I calculated the maximum shift of a host atom, defect formation energy and outward shift of the neighbours of 14 arsenic vacancies in crystals that contain arsenic with PBEsol in GPAW, and the table below lists the results.

| crystal | crystal structure | defect | max. shift of a host atom (Å) | defect formation energy (eV) | mean outward shift of neighbours (Å) |
|---|---|---|---|---|---|
| Ga2SbAs | P-4m2 | As vacancy, +2.4% biaxial strain in the (001) plane, cell of 31 atoms | 0.600 | 3.042 | -0.4 |
| In2AsP | P-4m2 | As vacancy, cell of 31 atoms | 0.469 | 2.459 | -0.3 |
| Al4GaAs5 | Imm2 | As vacancy (next to 4 Al), cell of 29 atoms | 0.421 | 3.850 | -0.3 |
| Al5InAs5P | Cm | As vacancy (site 1 of 5), cell of 35 atoms | 0.767 | 3.382 | -0.3 |
| RbZn4As3 | P4/mmm | As vacancy (8-fold site), cell of 31 atoms | 0.276 | 1.455 | -0.3 |
| Al2Ga3In2As7 | Cm | As vacancy (next to 3 Al and 1 In), cell of 27 atoms | 1.006 | 3.200 | -0.2 |
| GaAl3As4 | R3m | As vacancy (site 2 of 4), −2% biaxial strain in the (0001) plane, cell of 31 atoms | 0.417 | 3.477 | -0.2 |
| Ge3As4 | P31c | As vacancy (site 3 of 4), cell of 27 atoms | 0.607 | 1.050 | -0.2 |
| AlGa5Sb2As4 | Cm | As vacancy (site 2 of 4), cell of 23 atoms | 0.867 | 2.368 | -0.2 |
| Ga3InAs4 | Amm2 | As vacancy (next to 3 Ga and 1 In), cell of 31 atoms | 1.012 | 2.434 | -0.2 |
| AlGa2As3 | P3m1 | As vacancy (next to 4 Ga), cell of 23 atoms | 0.590 | 2.992 | -0.2 |
| Zr2As3Se | P4mm | As vacancy (5-fold site), cell of 23 atoms | 0.087 | 2.581 | 0.1 |
| B3AsP2 | P3m1 | As vacancy, cell of 23 atoms | 0.132 | 4.932 | 0.1 |
| Ga3BAs4 | P3m1 | As vacancy (site 3 of 4), cell of 31 atoms | 0.376 | 2.609 | 0.3 |

In these crystals the maximum shift of a host atom and the defect formation energy look unrelated. All defects are neutral, and the energies are for atoms exchanged with the pure elements.